The table below lists the minimum direct gaps of 7 crystals that contain nitrogen, which I calculated with B3LYP in Quantum ESPRESSO 7.5. Before these calculations I had relaxed all crystal structures with PBEsol. The mean atomic mass column comes straight from the formula, not from the calculations.

```
crystal,structure,mean atomic mass (u),minimum direct gap (eV)
Cu2CN2,I4/mmm,33.42,3.40
Ti2N2O,Cmc2_1,27.95,3.74
ScAlN2,P-4m2,24.99,4.72
Si3N4,P6_3/m,20.04,6.58
Si2N2O,Cmc2_1,20.04,6.92
B2PN,R3m,16.65,2.99
B4PN3,P-43m,14.53,3.49
```

Si2N2O has the largest minimum direct gap in the table, 6.92 eV, and B2PN has the smallest minimum direct gap, 2.99 eV. There is no clear tendency linking mean atomic mass and minimum direct gap among these entries.